## Surface energy, ionisation energy, electron affinity and minimum direct gap of films with (100) faces

The surface energy, ionisation energy, electron affinity and minimum direct gap listed here for 12 films with (100) faces are calculated values. We obtained them with r2SCAN in GPAW 26.7.0.

| crystal | crystal structure | film | surface energy (J/m²) | ionisation energy (eV) | electron affinity (eV) | minimum direct gap (eV) |
|---|---|---|---|---|---|---|
| NaBF4(100) | Cmcm | 10.2 Å | 0.14 | 9.914 | 1.0 | 9.0 |
| SiO2(100) | P4_12_12 | 7.6 Å | 0.61 | 8.248 | 1.7 | 6.6 |
| Sr2HfSnO6(100) | I4/m | 11.4 Å | 1.41 | 6.324 | 3.1 | 3.3 |
| Cd3SeS2(100) | Imm2 | 8.4 Å | 0.42 | 6.165 | 4.2 | 2.0 |
| Cd2TeSe(100) | Pmn2_1 | 4.5 Å | 0.26 | 5.811 | 3.5 | 2.3 |
| Sr2MgWO6(100) | I4/m | 11.1 Å | 1.49 | 5.577 | 3.4 | 2.2 |
| Al2GaAs3(100) | Imm2 | 12.1 Å | 0.82 | 5.487 | 4.1 | 1.7 |
| HfO2(100) | P4_2/nmc | 8.8 Å | 1.75 | 5.329 | 1.6 | 3.8 |
| In3SbAs2(100) | I-4m2 | 4.4 Å | 0.43 | 5.046 | 3.7 | 1.3 |
| Al2InSb3(100) | I-4m2 | 6.7 Å | 0.60 | 4.993 | 4.7 | 0.8 |
| Al2PN(100) | P-4m2 | 5.3 Å | 1.32 | 4.764 | 4.2 | 1.2 |
| Pb2SeS(100) | Pmn2_1 | 6.4 Å | 0.47 | 4.706 | 3.8 | 1.3 |

Of the crystals listed, NaBF4(100) has the highest ionisation energy (9.914 eV) and Pb2SeS(100) the lowest (4.706 eV). As a rule, the ionisation energy is higher where the minimum direct gap is larger. This is a tendency, not a strict law. HfO2(100) and Cd3SeS2(100) go against this tendency. HfO2(100) has the larger minimum direct gap of the two (3.8 eV against 2.0 eV), yet its ionisation energy (5.329 eV) is lower than that of Cd3SeS2(100) (6.165 eV).